**Results for crystals that contain niobium: Debye temperature and density**

Using VASP 6.6.1, PBE calculations were carried out for 8 crystals that contain niobium. The table holds their calculated Debye temperature and density.

```
crystal,structure,elastic Debye temperature (K),density (g/cm³)
Ti2NbPt,Heusler,341.7,9.9
LuNbSi2O8,I-4m2,610.6,5.7
HfTaNbC3,I4mm,609.9,11.6
NbTe4,P4/mcc,185.9,6.6
Ta2NbSi6,C222,569.7,7.8
NbWMo2,Heusler,400.6,11.9
TaNbGe2,P4/mmm,311.9,9.6
TaNb,CsCl type,255.2,12.5
```

Sorting by the density did not bring the Debye temperature into any clear order here. TaNb had the highest density, at 12.5 g/cm³, and LuNbSi2O8 the lowest, at 5.7 g/cm³.